Point defects in crystals that contain niobium: calculated density of states near the Fermi level and defect formation energy

Calculations with r2SCAN in GPAW 26.7.0 give the density of states near the Fermi level and defect formation energy listed below for 12 point defects in crystals that contain niobium.

| crystal | crystal structure | defect | DOS within 0.4 eV of the Fermi level (states/eV per atom) | defect formation energy (eV) |
|---|---|---|---|---|
| NbAl10Mo | R-3 | Mo-on-Nb antisite, cell of 48 atoms | 0.20 | 0.0 |
| ZrNbC2 | R-3m | C interstitial, cell of 29 atoms | 0.25 | 4.1 |
| TaNb2C3 | I4/mmm | C-on-Nb antisite, cell of 30 atoms | 0.27 | 7.6 |
| NbAlRu2 | Heusler | Ru vacancy, cell of 31 atoms | 0.30 | 2.8 |
| TaNb5As6 | P-6m2 | As vacancy (site 3 of 3), cell of 35 atoms | 0.31 | 4.2 |
| NbSiC2 | P6_3mc | C-on-Si antisite, cell of 32 atoms | 0.32 | 4.4 |
| Ta2NbVC4 | Pmm2 | V vacancy, cell of 31 atoms | 0.35 | 3.8 |
| NbWC2 | P-6m2 | W-on-Nb antisite, cell of 32 atoms | 0.35 | 1.6 |
| HfNbCN | R3m | C vacancy, cell of 27 atoms | 0.35 | 1.9 |
| NbO | Pm-3m | O vacancy, cell of 23 atoms | 0.38 | 6.3 |
| NbAlWC | P-6m2 | Nb-on-W antisite, cell of 32 atoms | 0.40 | −1.3 |
| NbW4 | I4/mmm | W vacancy (next to 8 W), cell of 24 atoms | 0.54 | 4.4 |

The highest density of states near the Fermi level in the table belongs to the W vacancy in NbW4, at 0.54 states/eV per atom, and the lowest to the Mo-on-Nb antisite in NbAl10Mo, at 0.20 states/eV per atom. In this set of crystals, the defect formation energy does not follow the density of states near the Fermi level in any recognizable way.

Each defect is taken to be neutral, and its energy is referred to the pure elements as the source and sink of atoms.